For 6 crystals of space group Amm2, the table gives the minimum direct gaps as PBEsol calculations in ABINIT yield them. The mean atomic mass does not come from the calculations but follows directly from the formula.

\begin{tabular}{lrr}
\hline
crystal & mean atomic mass (u) & minimum direct gap (eV) \\
\hline
Al2In2AsP3 & 56.4 & 1.2 \\
RbNbO3 & 45.3 & 3.0 \\
Ba2SrTi3O9 & 43.3 & 2.3 \\
KNbO3 & 36.0 & 2.8 \\
NaNbO3 & 32.8 & 2.9 \\
LiNbO3 & 29.6 & 3.3 \\
\hline
\end{tabular}

LiNbO3 has the largest minimum direct gap in the table, 3.3 eV, and Al2In2AsP3 the smallest, 1.2 eV. As a rule, the crystals with the higher mean atomic mass show the smaller minimum direct gap. RbNbO3 and KNbO3 run against this trend: RbNbO3 has the higher mean atomic mass (45.3 u against 36.0 u), yet its minimum direct gap is larger, 3.0 eV against 2.8 eV. Replacing one element by the next in its group moves the minimum direct gap up at some steps and down at others: LiNbO3 3.3 eV, NaNbO3 2.9 eV, KNbO3 2.8 eV, RbNbO3 3.0 eV.